### Values of maximum atomic spin moment and volume per atom across crystals of space group R-3

Below are calculated maximum atomic spin moment and volume per atom for 13 crystals of space group R-3. The method throughout is PBE, and the code is VASP. No calculation is needed for the mean atomic mass: it follows from the chemical formula.

| crystal | max. spin moment of an atom (μB) | volume per atom (Å³) | mean atomic mass (u) |
|---|---|---|---|
| MnCoO3 | 2.82 | 9.77 | 32.4 |
| MnFeC2O6 | 4.52 | 10.25 | 23.1 |
| CaCrB2O6 | 2.07 | 10.41 | 21.0 |
| Li3CuF6 | 1.07 | 10.57 | 19.8 |
| MnGeO3 | 4.40 | 10.84 | 35.1 |
| Na2LiOs2O6 | 0.31 | 11.26 | 48.1 |
| LiCoPO4 | 2.56 | 11.47 | 23.0 |
| Ce2AlGaO6 | 0.97 | 11.47 | 47.3 |
| HfFeO3 | 3.60 | 11.82 | 56.5 |
| Ca2ScRuO6 | 1.95 | 12.28 | 32.2 |
| MnSnO3 | 4.43 | 12.42 | 44.3 |
| Y3MnAu5 | 3.94 | 21.36 | 145.2 |
| Fe3PtSb12 | 0.70 | 24.63 | 114.0 |

There is a rough trend in the table: a larger volume per atom mostly comes with a higher mean atomic mass. An exception to watch for is Ca2ScRuO6. Its volume per atom of 12.28 Å³ is above the 11.26 Å³ of Na2LiOs2O6, and still its mean atomic mass (32.2 u) is lower than that of Na2LiOs2O6 (48.1 u). Of all the entries, Fe3PtSb12 has the largest volume per atom, at 24.63 Å³, and MnCoO3 has the smallest, at 9.77 Å³.